The table lists the transverse speed of sound and volume per atom of 16 crystals of space group Amm2, which we calculate with PET-OMat-S in UPET 0.3.1. We derive the mean atomic mass from the formula, not from the calculations.

```
crystal       mean atomic mass (u)  transverse speed of sound (km/s)  volume per atom (Å³)
Hg4TeSeS2                    134.1                               1.3                  30.3
CuAg3Pd2Sn2                  104.7                               1.6                  17.5
Cd4TeSe2S                     95.9                               1.7                  30.5
Mg4GaInAg2S8                  47.1                               2.3                  23.3
TaMnFe                        97.2                               2.5                  12.9
Hf2Ni8As3P                    77.3                               2.6                  13.0
Co3Ir3W2                     140.1                               3.0                  13.4
Co5IrWMo                      95.8                               3.2                  12.1
GdScSi2                       64.6                               3.2                  20.4
Si5GeSn2                      56.3                               3.3                  24.3
TaCr2WP4                      74.1                               3.5                  13.8
FeCo3Ni4B4                    42.6                               3.7                   8.7
TiW2CN2                       75.9                               4.0                  10.3
TiPN3                         24.2                               4.9                  13.0
Nb2VCN2                       46.1                               5.3                  10.5
AlB3N4                        14.4                               7.9                   7.1
```

Crystals with a higher transverse speed of sound mostly have a lower mean atomic mass. One exception involves Co5IrWMo and Mg4GaInAg2S8. The transverse speed of sound of Co5IrWMo is higher (3.2 km/s against 2.3 km/s), but its mean atomic mass is higher (95.8 u against 47.1 u).

Of all entries, AlB3N4 has the highest transverse speed of sound, at 7.9 km/s, and Hg4TeSeS2 has the lowest, at 1.3 km/s. For the 4 crystals that contain nitrogen, the mean transverse speed of sound is 5.5 km/s, while the remaining crystals average 2.7 km/s.